# Results for crystals that contain oxygen (degree of spin polarisation near the Fermi level and net spin moment per atom)

For this table I ran VASP 6.6.1 with TPSS on 7 crystals that contain oxygen and took their degree of spin polarisation near the Fermi level and net spin moment per atom from the output. The column with the mean atomic mass is taken from the formula, not from the calculations.

| crystal | mean atomic mass (u) | degree of spin polarisation (%) | net moment per atom (μB) |
|---|---|---|---|
| MnO (wurtzite) | 35.5 | 97.28 | 2.500 |
| FeO (rock salt) | 35.9 | 99.59 | 2.000 |
| K2HfRuO6 (Fm-3m) | 45.4 | 44.94 | 0.123 |
| PrO (rock salt) | 78.5 | 84.96 | 1.160 |
| K2TaRuO6 (Fm-3m) | 45.6 | 39.17 | 0.209 |
| NdVO3 (cubic perovskite) | 48.6 | 85.64 | 0.926 |
| SrRuO3 (cubic perovskite) | 47.3 | 31.65 | 0.405 |

Where the degree of spin polarisation near the Fermi level is higher, the net spin moment per atom is mostly larger as well. Compare K2HfRuO6 with SrRuO3. The degree of spin polarisation near the Fermi level of K2HfRuO6 is 44.94 %, that of SrRuO3 31.65 %, but the net spin moment per atom of K2HfRuO6, 0.123 μB, is smaller than that of SrRuO3, 0.405 μB.